Set: 12 point defects in crystals that contain germanium. Quantities: change in volume per atom, distance to the site's neighbours and substitution energy. Source: PBEsol calculations in VASP.

| crystal | crystal structure | defect | change in volume (%) | mean distance to neighbours (Å) | substitution energy (eV) |
|---|---|---|---|---|---|
| Ge2Sb2Te5 | Cm | Bi-doped, cell of 36 atoms | 1.195 | 3.11 | -0.211 |
| Ge2SnSe2S | P3m1 | P-doped, cell of 24 atoms | -1.471 | 2.72 | 0.888 |
| Si4GeSn | Cm | In-doped, cell of 36 atoms | 1.176 | 2.61 | 0.913 |
| Si2GeSn | R3m | Sb-doped, cell of 28 atoms | -0.075 | 2.61 | 0.490 |
| SiGe3 | P3m1 | As-doped, cell of 32 atoms | 0.769 | 2.51 | 0.305 |
| Ge3Sn3N8 | R3 | S-doped, cell of 28 atoms | 4.669 | 2.39 | 1.880 |
| Si5GeN8 | Pm | Se-doped, cell of 28 atoms | 5.059 | 2.29 | 6.007 |
| MgZnGeSnO6 | R3 | Cd-doped, cell of 40 atoms | 2.392 | 2.26 | 0.894 |
| Ge3N4 | Fd-3m | In-doped, cell of 28 atoms | 3.404 | 2.07 | 2.163 |
| Si2Ge2SnC | P3m1 | N-doped, cell of 24 atoms | 0.361 | 1.82 | -0.992 |
| Si3Ge2C | P3m1 | B-doped, cell of 24 atoms | -4.008 | 1.64 | -0.161 |
| GeN2 | Pa-3 | C-doped, cell of 24 atoms | 1.270 | 1.42 | 1.571 |

A larger change in volume per atom usually goes with a higher substitution energy in this table. Not all pairs follow the trend. Bi-doped Ge2Sb2Te5 has a larger change in volume per atom than P-doped Ge2SnSe2S (1.195 % vs. -1.471 %). Its substitution energy is lower, though: -0.211 eV vs. 0.888 eV. Likewise, N-doped Si2Ge2SnC does not follow the tendency when set against B-doped Si3Ge2C. Its change in volume per atom is 0.361 %, while B-doped Si3Ge2C has -4.008 %. So N-doped Si2Ge2SnC has the larger change in volume per atom. Its substitution energy of -0.992 eV is still lower than the -0.161 eV of B-doped Si3Ge2C. The 4 crystals that contain nitrogen have a mean substitution energy of 2.905 eV. The rest average 0.266 eV. The defects are neutral. Their energies are for atoms exchanged with the pure elements.